Calculated volume per atom, formation energy and density of crystals that contain arsenic

This memo collects calculated volume per atom, formation energy and density for 9 crystals that contain arsenic. The calculations were run with SevenNet-l3i5 in SevenNet. The mean atomic mass is taken from the formula of each crystal and was not calculated.

```
crystal,volume per atom (Å³),formation energy (eV/atom),mean atomic mass (u),density (g/cm³)
Mn3Ni3AsP2 (P-6),11.93,-0.496,53.1,7.39
NiAs (P6_3/mmc),17.29,-0.066,66.8,6.42
Ga3InAs2P2 (Cm),23.60,-0.342,67.0,4.71
Ga4InAs5 (I-4m2),24.93,-0.318,76.8,5.12
Ga3SbAs2 (Cm),25.64,-0.259,80.1,5.19
AlGaIn4As6 (Cm),27.60,-0.298,83.8,5.04
In5As4P (R3m),29.01,-0.230,90.5,5.18
K2AgAs (Cmcm),30.90,-0.428,65.2,3.51
BaCa2As2 (Cmc2_1),31.72,-1.158,73.5,3.85
```

The density and the volume per atom mostly move in opposite directions. A crystal with a higher density usually has a smaller volume per atom. One exception: In5As4P has a higher density than Ga3InAs2P2 (5.18 g/cm³ against 4.71 g/cm³), while the volume per atom of In5As4P is larger (29.01 Å³ against 23.60 Å³).

Density equals mean atomic mass divided by volume per atom. For In5As4P, the volume per atom is larger than for Ga3InAs2P2, but the mean atomic mass is 90.5 u against 67.0 u. The heavier atoms explain why In5As4P is still the denser of the two. The volume per atom ranges from 11.93 Å³ for Mn3Ni3AsP2 to 31.72 Å³ for BaCa2As2. It should be kept in mind that some of these crystals exist only on paper. Calculations like these cannot show whether they can be made.